# Tabulated volume per atom and elastic constant C33 of crystals that contain tungsten

Calculations with PBE, carried out in the unnamed code, provide the volume per atom and elastic constant C33 of the 17 crystals that contain tungsten listed below.

| crystal | structure | volume per atom (Å³) | C33 (GPa) |
|---|---|---|---|
| Al5W | P6_322 | 15.464 | 284 |
| TaW3Si8 | I4/mmm | 13.920 | 497 |
| Ru2W | P-3m1 | 14.902 | 501 |
| HfVWC3 | P3m1 | 10.631 | 472 |
| WSiC2 | P6_3mc | 11.776 | 455 |
| WGe2 | I4/mmm | 15.439 | 353 |
| WSiAs | P4/nmm | 15.683 | 273 |
| WMo3N4 | P-3m1 | 10.127 | 758 |
| W2MoN3 | I4/mmm | 10.411 | 585 |
| WSO6 | P4/mmm | 12.414 | 431 |
| WMo3N4 | P-6m2 | 10.146 | 731 |
| NbCr2WN2 | P4/nmm | 10.990 | 504 |
| WC | wurtzite | 12.674 | 567 |
| WO2 | rutile | 11.239 | 502 |
| CsYWMoO8 | P3m1 | 22.617 | 16 |
| WSn2 | P6_422 | 19.929 | 244 |
| WN | wurtzite | 11.864 | 647 |

The elastic constant C33 ranges from 16 GPa for CsYWMoO8 to 758 GPa for WMo3N4 (P-3m1). A tendency is apparent: where the volume per atom is larger, the elastic constant C33 is usually lower.

This does not hold for WC and HfVWC3. The volume per atom is 12.674 Å³ for WC and 10.631 Å³ for HfVWC3, whereas the elastic constant C33 is 567 GPa for WC and 472 GPa for HfVWC3, so that the elastic constant C33 of WC is higher. A mean elastic constant C33 of 645 GPa is obtained for the 5 crystals that contain nitrogen, against 383 GPa for all others.